# Single layers: ionisation energy, band gap and electron affinity

Here we list 16 single layers together with their ionisation energy, band gap and electron affinity. The values are results of PBE+D3 calculations that we run in VASP 6.6.1. We take the structures from an earlier relaxation with PBE+D3(BJ).

| crystal | ionisation energy (eV) | band gap (eV) | electron affinity (eV) |
|---|---|---|---|
| BiSb3Te4Se2 | 5.0 | 0.70 | 4.264 |
| GaTe | 5.3 | 1.52 | 3.796 |
| Bi2Te3 | 5.4 | 1.06 | 4.312 |
| SnO | 5.4 | 3.03 | 2.381 |
| Bi4Te3S3 | 5.5 | 0.49 | 4.960 |
| InTe | 5.5 | 1.66 | 3.801 |
| GeSnSe4 | 5.7 | 0.24 | 5.482 |
| CdGeI6 | 6.1 | 0.36 | 5.694 |
| CaMg2I6 | 6.4 | 3.62 | 2.774 |
| SrIF | 6.7 | 4.60 | 2.122 |
| Li3AlGa2S6 | 7.0 | 2.77 | 4.205 |
| MgZnBr4 | 7.1 | 3.52 | 3.606 |
| Bi4BrCl3O4 | 7.4 | 2.68 | 4.691 |
| AlCl3 | 7.9 | 5.53 | 2.359 |
| Mg2ZnCl6 | 7.9 | 4.84 | 3.062 |
| MgCdCl4 | 7.9 | 4.24 | 3.659 |

The ionisation energy of SnO (5.4 eV) is close to that of Bi4Te3S3 (5.5 eV), while their band gaps differ clearly: 3.03 eV against 0.49 eV. Crystals with a higher ionisation energy mostly have a larger band gap as well. Compare GeSnSe4 with GaTe: GeSnSe4 has the higher ionisation energy, 5.7 eV against 5.3 eV, while its band gap of 0.24 eV is smaller than the 1.52 eV of GaTe. A mean ionisation energy of 7.8 eV holds for the 4 crystals that contain chlorine, against 5.9 eV for the remaining ones.